## Survey of point defects in crystals that contain oxygen: distance to the site's neighbours and change in volume per atom

Calculations with PBEsol in the unnamed plane-wave code give the distance to the site's neighbours and change in volume per atom of the 7 point defects in crystals that contain oxygen listed below.

```
crystal    crystal structure                                              defect  mean distance to neighbours (Å)  change in volume (%)
ZnCdO2                  R-3m                                              25% Cl                           2.7953                  25.3
LaCuO2                  R-3m                                            12.5% Cd                           2.1124                   1.5
Ba2TaAlO6              Fm-3m                          Cd-doped, cell of 40 atoms                           2.1093                   3.8
Al3GaO6                   R3                          Zr-doped, cell of 40 atoms                           2.1272                   2.7
ZnO                      R3m                                               25% N                           1.9522                  -0.8
InCuO2              P6_3/mmc  12.5% Sn, −3.6% biaxial strain in the (0001) plane                           2.1000                   0.6
NbO                    Pm-3m                                             8.33% W                           2.0639                  -0.6
```

Crystals with a larger distance to the site's neighbours mostly have a larger change in volume per atom as well. Compare LaCuO2 with 12.5% Cd with Cd-doped Ba2TaAlO6: a larger distance to the site's neighbours for LaCuO2 with 12.5% Cd (2.1124 Å against 2.1093 Å) comes with a smaller change in volume per atom (1.5 % against 3.8 %). The largest change in volume per atom belongs to ZnCdO2 with 25% Cl (25.3 %), the smallest change in volume per atom to ZnO with 25% N (-0.8 %).